The density and maximum atomic spin moment of 6 crystals of space group Cmcm were calculated with PBE in VASP 6.6.1, and the results are collected in the following table.

```
crystal   density (g/cm³)  max. spin moment of an atom (μB)
MnNi2Ge2            7.415                             3.483
MnAsO4              4.420                             3.642
SrCoSO              4.669                             2.297
RbKNiO2             3.209                             1.209
VCrO4               3.891                             2.720
Ni2CuIr            12.763                             0.221
```

A comparison of the maximum atomic spin moment and density columns reveals no consistent trend. Averaged over the 3 crystals that contain nickel, the density is 7.796 g/cm³. For the remaining crystals the mean is 4.327 g/cm³. The highest density in the table belongs to Ni2CuIr (12.763 g/cm³), the lowest density to RbKNiO2 (3.209 g/cm³).